Calculated band gap, ionisation energy and electron affinity of films with (11-20) faces

The band gap, ionisation energy and electron affinity given here for 7 films with (11-20) faces are calculated values, obtained with RPBE in VASP 6.6.1. Relaxation of the crystal structures had been carried out with PBE before these calculations.

```
crystal          crystal structure             film  band gap (eV)  ionisation energy (eV)  electron affinity (eV)
BeGeAs2(11-20)                 R3m            3.9 Å           0.99                    5.27                   4.280
GaInSbAs(11-20)                R3m            8.8 Å           0.76                    4.65                   3.892
Ga2SbAs(11-20)                 R3m            8.5 Å           0.82                    4.65                   3.834
Pb2TeSe(11-20)                R-3m            9.0 Å           1.11                    4.71                   3.602
Ge3Sn(11-20)                   R3m  6.4 Å, H-capped           1.00                    4.60                   3.601
MgZnSeS(11-20)                P3m1            6.1 Å           2.76                    5.93                   3.168
SrCaBr4(11-20)                R-3m            7.8 Å           3.55                    5.58                   2.028
```

In most cases, the electron affinity is smaller where the band gap is larger. One departure is seen for BeGeAs2(11-20), whose band gap of 0.99 eV is larger than the 0.76 eV of GaInSbAs(11-20), while its electron affinity of 4.280 eV is larger than the 3.892 eV of GaInSbAs(11-20). Averaged over the 3 crystals that contain arsenic, the electron affinity is 4.002 eV, compared with 3.100 eV for the rest of the table.